### The densities of states near the Fermi level of crystals that contain mercury from calculations

For 13 crystals that contain mercury, we compute the densities of states near the Fermi level with LDA, using Quantum ESPRESSO, and collect the results in the table below. Unlike the other columns, the mean atomic mass is not a calculated result but follows from the formula.

| crystal | DOS within 0.2 eV of the Fermi level (states/eV per atom) | mean atomic mass (u) |
|---|---|---|
| YHg (CsCl type) | 1.21 | 144.75 |
| Zr3Hg (Pm-3n) | 0.68 | 118.57 |
| BaHg (CsCl type) | 0.68 | 168.96 |
| MgHgSb (half-Heusler) | 0.61 | 115.55 |
| FeHgPd2O4 (C2/m) | 0.61 | 66.66 |
| HgTe (rock salt) | 0.54 | 164.09 |
| CoHgPd2O4 (C2/m) | 0.46 | 67.04 |
| NiHgPd2O4 (C2/m) | 0.43 | 67.01 |
| Hg5Te2S3 (I4/mmm) | 0.42 | 135.43 |
| Li4HgRh2Si (R3m) | 0.38 | 57.78 |
| LiHg3 (P6_3/mmc) | 0.28 | 152.18 |
| HgPd (P4/mmm) | 0.25 | 153.50 |
| Hg2TeS (R3m) | 0.10 | 140.21 |

The mean atomic mass does not follow the density of states near the Fermi level in any clear way here.